**Table of effective electron mass, volume per atom, formation energy and density for crystals of space group P-3m1**

Below are 7 crystals of space group P-3m1. Their effective electron mass, volume per atom, formation energy and density were computed at the PBEsol level with GPAW 26.7.0.

```
crystal,electron mass (mₑ),volume per atom (Å³),formation energy (eV/atom),density (g/cm³)
YIn2N3,0.14,13.05,-0.526,7.6
RbAgBr2,0.28,29.87,-1.066,4.9
Ba3As2S8,0.34,25.88,-1.113,4.0
Li2CuBr3,0.30,19.49,-1.171,4.5
Rb4ZrPtBr12,0.82,33.14,-1.454,4.4
CsRbSnF6,0.64,18.05,-2.773,4.6
K3Mg2CdF9,0.58,13.94,-2.988,3.6
```

There is a general trend between the density and the formation energy. It is not strict, but a higher density mostly means a higher formation energy. An example against the trend is CsRbSnF6 compared with Ba3As2S8. With 4.6 g/cm³ against 4.0 g/cm³, CsRbSnF6 has the higher density. Its formation energy, however, is lower: −2.773 eV/atom against −1.113 eV/atom. The density ranges from 3.6 g/cm³ for K3Mg2CdF9 to 7.6 g/cm³ for YIn2N3. So YIn2N3 has the highest value, and K3Mg2CdF9 has the lowest.